## The mean nearest-neighbour distance, band gap and electron affinity of films with (110) faces

The table below gives the mean nearest-neighbour distance, band gap and electron affinity of 9 films with (110) faces, calculated with PBE in the unnamed plane-wave code.

```
crystal          crystal structure                   film  mean nearest-neighbour distance (Å)  band gap (eV)  electron affinity (eV)
HfPtSe2S2(110)                Imm2                 10.6 Å                               2.4578           0.26                   5.335
AlAs(110)              zinc blende                 22.3 Å                               2.4692           1.00                   4.320
ZnSe(110)              zinc blende                 14.2 Å                               2.4483           1.58                   4.101
GaP(110)               zinc blende                  7.8 Å                               2.3570           1.30                   4.084
InP(110)                         –  8 Å, P at the surface                               2.5541           1.22                   4.028
SnPb3Te3Se(110)             P4/mmm                 16.1 Å                               3.0877           0.19                   4.001
CdTe(110)              zinc blende                  7.0 Å                               2.8162           1.47                   3.823
Pb2SeS(110)                   P4mm                 15.3 Å                               2.8517           0.79                   3.711
ZnTe(110)              zinc blende                 10.9 Å                               2.6349           1.61                   3.577
```

The largest electron affinity in the table belongs to HfPtSe2S2(110), at 5.335 eV, and the smallest to ZnTe(110), at 3.577 eV. Compare mean nearest-neighbour distance and electron affinity and you find that the larger the mean nearest-neighbour distance, the smaller the electron affinity, in most but not all cases. A counterexample is SnPb3Te3Se(110), which has a larger mean nearest-neighbour distance than ZnTe(110) (3.0877 Å against 2.6349 Å) and still an electron affinity that is larger (4.001 eV against 3.577 eV). Look also at HfPtSe2S2(110) and GaP(110). The mean nearest-neighbour distance is larger for HfPtSe2S2(110), with 2.4578 Å against 2.3570 Å for GaP(110). The electron affinity of HfPtSe2S2(110), however, is larger: 5.335 eV for HfPtSe2S2(110) against 4.084 eV for GaP(110). Averaged over the 3 crystals that contain tellurium, the electron affinity is 3.800 eV, compared with 4.263 eV for the remaining ones.